Below are 6 crystals of space group I4/mmm with their density of states near the Fermi level and density. Each value was calculated in VASP with r2SCAN+rVV10.

| crystal | DOS within 0.2 eV of the Fermi level (states/eV per atom) | density (g/cm³) |
|---|---|---|
| VAl3 | 0.21 | 3.814 |
| NbAl3 | 0.11 | 4.610 |
| TaAl3 | 0.13 | 6.985 |
| SrRh2Ge2 | 0.27 | 7.701 |
| GaCu2 | 0.23 | 8.793 |
| Pd5B | 0.64 | 10.828 |

Crystals with a higher density of states near the Fermi level mostly have a higher density as well. There are exceptions. Compare VAl3 and NbAl3. VAl3 has the higher density of states near the Fermi level, 0.21 states/eV per atom against 0.11 states/eV per atom. But its density is lower, 3.814 g/cm³ against 4.610 g/cm³.